Density of states near the Fermi level and substitution energy of platinum-doped crystals

The following table brings together 10 platinum-doped crystals, with density of states near the Fermi level and substitution energy for each, as calculated with r2SCAN in the program VASP.

```
crystal,crystal structure,defect,DOS within 0.4 eV of the Fermi level (states/eV per atom),substitution energy (eV)
Al3Cu2,P-3m1,"Pt-doped, cell of 30 atoms",0.237,-2.398
IrSn2,fluorite,"Pt-doped, cell of 24 atoms",0.388,-0.623
AuSb2,Pa-3,"Pt-doped, cell of 24 atoms",0.395,-1.267
Ag3Au,Cu3Au type,"Pt-doped, cell of 32 atoms",0.245,0.099
LuCu5,F-43m,"Pt-doped, cell of 24 atoms",0.441,-1.302
LaInCu2,Heusler,"Pt-doped, cell of 32 atoms",0.435,-1.017
ZrPd7As2,I4/mmm,"Pt-doped, cell of 30 atoms",0.418,-0.361
MoP2,Cmc2_1,"Pt-doped, cell of 36 atoms",0.216,2.175
VIr3,Cu3Au type,"Pt-doped, cell of 32 atoms",0.600,0.134
Fe,fcc,"Pt-doped, cell of 27 atoms",0.886,-0.860
```

Comparing the density of states near the Fermi level with the substitution energy reveals no obvious pattern among these crystals. Of all the crystals listed, Pt-doped MoP2 has the highest substitution energy, namely 2.175 eV, and Pt-doped Al3Cu2 the lowest, namely −2.398 eV. A mean substitution energy of −1.572 eV for the 3 crystals that contain copper stands against −0.100 eV for all the others. Each defect is neutral, and its energy is given for atoms traded with the pure elements.